# Calculated band gaps for crystals that contain fluorine

6 crystals that contain fluorine. Columns: band gaps. Values calculated with G0W0@PBE, run in VASP. Input structures: relaxed with rev-vdW-DF2. The mean atomic mass needs no calculation and is given from the formula.

```
crystal,structure,band gap (eV),mean atomic mass (u)
AuBiNF,P3m1,0.975,109.74
CuBiNF,P3m1,0.573,76.38
IF3,Cmc2_1,4.846,45.97
BrF3,Cmc2_1,5.132,34.22
AsF5,I4/m,7.723,28.32
ClF3,Cmc2_1,6.169,23.11
```

AsF5 has the largest band gap in the table, 7.723 eV. CuBiNF has the smallest, 0.573 eV. Crystals with a larger band gap mostly have a lower mean atomic mass.

Exception: AuBiNF has the larger band gap (0.975 eV vs 0.573 eV for CuBiNF), but its mean atomic mass is higher (109.74 u vs 76.38 u). Band gap along the group: ClF3 6.169 eV, BrF3 5.132 eV, IF3 4.846 eV. Falling at every step.